Calculated values (r2SCAN+rVV10, VASP 6.6.1) of the maximum atomic spin moments for 17 crystals of three elements follow. The geometries come from a prior relaxation with PBEsol. The mean atomic mass is not a calculated result. It follows from the formula.

| crystal | mean atomic mass (u) | max. spin moment of an atom (μB) |
|---|---|---|
| K2MnF4 (I4/mmm) | 30 | 4.57 |
| MnWO4 (P2/c) | 50 | 4.44 |
| GaFeO3 (R3c) | 35 | 4.14 |
| Mn2FeTe3 (R-3c) | 91 | 3.71 |
| FeCoNi (I4mm) | 58 | 2.82 |
| MgCoO2 (P3m1) | 29 | 2.63 |
| Co5Ni4Pt (P3m1) | 72 | 1.99 |
| Co9Ni2Pt (P4/mmm) | 70 | 1.98 |
| Co5Ni4Pd (P3m1) | 64 | 1.98 |
| Fe3CoB4 (Imm2) | 34 | 1.87 |
| CoNi2W (Pmmm) | 90 | 1.66 |
| TaCoW2 (F-43m) | 152 | 1.64 |
| CoNiRu2 (Pmmm) | 80 | 1.45 |
| V3WO8 (P2/m) | 39 | 1.41 |
| FeNiB2 (Imma) | 34 | 1.15 |
| HfVO4 (Pmn2_1) | 49 | 1.01 |
| ZnCo2As (Heusler) | 65 | 0.90 |

In this table, maximum atomic spin moment and mean atomic mass show no clear relation.